We calculated the density and lattice parameter a of 6 crystals of space group Imma that contain indium with SevenNet-l3i5, using SevenNet 0.13.0, and collected the results in this table. No calculation is needed for the mean atomic mass, since the formula fixes it.

| crystal | density (g/cm³) | mean atomic mass (u) | a (Å) |
|---|---|---|---|
| MgGaInO4 | 5.38 | 39.0 | 6.134 |
| LaIn2 | 7.16 | 122.8 | 4.973 |
| ScAl2InN4 | 5.35 | 33.7 | 6.155 |
| AlInO3 | 6.13 | 38.0 | 5.306 |
| AlInCdO4 | 6.00 | 45.5 | 6.091 |
| ZnAlInO4 | 5.58 | 38.7 | 5.986 |

On the whole, a higher density goes along with a smaller lattice parameter a in this table. AlInCdO4 and ZnAlInO4 go against the trend. With 6.00 g/cm³ against 5.58 g/cm³, AlInCdO4 has the higher density, yet its lattice parameter a of 6.091 Å is larger than the 5.986 Å of ZnAlInO4. At 6.155 Å, the lattice parameter a of ScAl2InN4 is the largest lattice parameter a here. The smallest lattice parameter a is that of LaIn2, at 4.973 Å.